Below are calculated volume per atom and elastic constant C13 for 10 crystals of space group P4/mmm. The calculations used PBEsol and ran in VASP.

```
crystal     volume per atom (Å³)  C13 (GPa)
Co3Ni                       10.4        195
Al4Co2NiPt                  12.1        165
ZnNi                        11.5        155
MgTaPt2                     15.6        130
Y2Sc5GaN8                   11.9        115
InCuAg2                     16.4         93
Ba2ScTaO6                   13.9         81
Y3Zn2Pd                     21.4         56
SrPbO2                      17.1         55
CsMg4AsN2                   19.9          6
```

The volume per atom and the elastic constant C13 tend to move in opposite directions. Where the volume per atom is larger, the elastic constant C13 is usually lower. Al4Co2NiPt and ZnNi go against the trend. The volume per atom is 12.1 Å³ for Al4Co2NiPt and 11.5 Å³ for ZnNi. But the elastic constant C13 is 165 GPa for Al4Co2NiPt and 155 GPa for ZnNi, so it is higher for Al4Co2NiPt. On average, the elastic constant C13 is 172 GPa for the 3 crystals that contain nickel, and 77 GPa for the others. At the top for elastic constant C13 stands Co3Ni, with 195 GPa. At the bottom stands CsMg4AsN2, with 6 GPa.

Calculations like these cannot tell whether every one of these crystals can actually be made. Some exist only on paper.